Crystals that contain nickel: volume per atom, formation energy and density

Calculations with PET-OMat-S in UPET gave volume per atom, formation energy and density for 11 crystals that contain nickel. The results are listed below.

| crystal | volume per atom (Å³) | formation energy (eV/atom) | density (g/cm³) |
|---|---|---|---|
| CoNiSi2 (Pmm2) | 11.415 | -0.4520 | 6.320 |
| Al3Ni5 (Cmmm) | 11.614 | -0.5687 | 6.691 |
| Zr2CoNi2RuSi4 (C222) | 14.187 | -0.7824 | 6.697 |
| MnNiP (Pnma) | 11.339 | -0.5843 | 7.059 |
| ZrNi2IrSi4 (Pm) | 14.304 | -0.5267 | 7.447 |
| Ni3PtSi4 (P4mm) | 12.478 | -0.4572 | 8.043 |
| Mn3Fe2Ni3 (Pmmm) | 11.277 | -0.0088 | 8.331 |
| NiSn (CsCl type) | 16.331 | 0.0115 | 9.019 |
| CoNi2PtB2 (Fmm2) | 9.671 | -0.1830 | 11.247 |
| Co2NiIr (P3m1) | 12.065 | 0.0503 | 12.689 |
| CoNiW4 (R-3m) | 15.917 | 0.7211 | 14.831 |

The volume per atom is largest for NiSn (16.331 Å³) and smallest for CoNi2PtB2 (9.671 Å³). Here the density says little about the volume per atom. No clear trend is seen. We compute density as mean atomic mass over volume per atom. Mass is in u and volume in Å³. The factor 1.6605 converts the result to g/cm³.